## Computed mean nearest-neighbour distances for a set of crystals of space group F-43m

Calculations with LDA in GPAW provide the mean nearest-neighbour distances of 8 crystals of space group F-43m, which are set out in the table below. It should be kept in mind that the mean atomic mass is determined by the formula and is not an outcome of the calculations.

| crystal | mean nearest-neighbour distance (Å) | mean atomic mass (u) |
|---|---|---|
| Si7SnC8 | 1.8916 | 26 |
| SnSiO4 | 1.6576 | 35 |
| SrLaTiAlO6 | 2.0436 | 40 |
| BaSrZrTiO6 | 2.1365 | 46 |
| BaSrZrSnO6 | 2.2025 | 53 |
| SrHfTiPbO6 | 2.1198 | 62 |
| YCu4Pt | 2.5625 | 90 |
| ZrHgIr4 | 2.7200 | 177 |

Within this set, ZrHgIr4 has the largest mean nearest-neighbour distance, at 2.7200 Å, whereas SnSiO4 has the smallest mean nearest-neighbour distance, at 1.6576 Å. On the whole, crystals with a higher mean atomic mass also tend to have a larger mean nearest-neighbour distance, although the tendency is not without exceptions. SnSiO4 runs against this tendency: its mean atomic mass of 35 u is higher than that of Si7SnC8 (26 u), yet its mean nearest-neighbour distance, 1.6576 Å, is smaller than the 1.8916 Å found for Si7SnC8.